This entry records the work function and density of states near the Fermi level of 7 films with (111) faces. The values came from PBEsol calculations run in Quantum ESPRESSO.

| crystal | crystal structure | film | work function (eV) | DOS within 0.2 eV of the Fermi level (states/eV per atom) |
|---|---|---|---|---|
| Pt2Rh3(111) | – | 11 Å, Pt at the surface | 5.661 | 1.23 |
| Ni(111) | fcc | 12.0 Å | 5.221 | 1.75 |
| Pt3Ru2Sn4(111) | – | 11 Å, Ru at the surface | 5.137 | 0.91 |
| Ru(111) | – | 11 Å, Ru at the surface | 5.057 | 1.24 |
| Li2Al3Au3(111) | – | 9 Å, Al at the surface | 4.141 | 0.37 |
| Li3As(111) | Cu3Au type | 6.8 Å | 3.847 | 0.39 |
| Sc3In(111) | – | 8 Å, In at the surface | 3.809 | 1.65 |

The work function ranged from 3.809 eV for Sc3In(111) up to 5.661 eV for Pt2Rh3(111). In this table, knowing the density of states near the Fermi level of a crystal said little about its work function.